**Longitudinal speed of sound and estimated Vickers hardness of crystals that contain gallium**

This table holds longitudinal speed of sound and estimated Vickers hardness for 10 crystals that contain gallium. The values come from PET-OMat-S calculations run in UPET.

| crystal | longitudinal speed of sound (km/s) | estimated Vickers hardness (GPa) |
|---|---|---|
| GaIn2Sb3 (I-4m2) | 3.4 | 3 |
| Ga3InAs2N2 (P3m1) | 4.3 | 3 |
| Ga2In2As3P (Pmm2) | 4.4 | 5 |
| GaAlAs2 (P-4m2) | 5.2 | 6 |
| Ga2AsP (P-4m2) | 5.2 | 6 |
| AlGa2AsP2 (P3m1) | 5.8 | 7 |
| Ga7As2P3N2 (Imm2) | 5.6 | 8 |
| Ga2BP3 (I-4m2) | 6.9 | 10 |
| AlGaIn4N6 (Cm) | 6.1 | 10 |
| Al2GaIn3N6 (P3m1) | 6.5 | 11 |

Ga2BP3 tops the table in longitudinal speed of sound with 6.9 km/s, while GaIn2Sb3 comes last with 3.4 km/s. Crystals with a higher estimated Vickers hardness mostly have a higher longitudinal speed of sound as well. Compare Ga7As2P3N2 with AlGa2AsP2. With 8 GPa, Ga7As2P3N2 has a higher estimated Vickers hardness than AlGa2AsP2 (7 GPa), and still its longitudinal speed of sound of 5.6 km/s is lower than that of AlGa2AsP2, which is 5.8 km/s. For the 4 crystals that contain aluminium, the mean longitudinal speed of sound is 5.9 km/s. For all other crystals it is 5.0 km/s.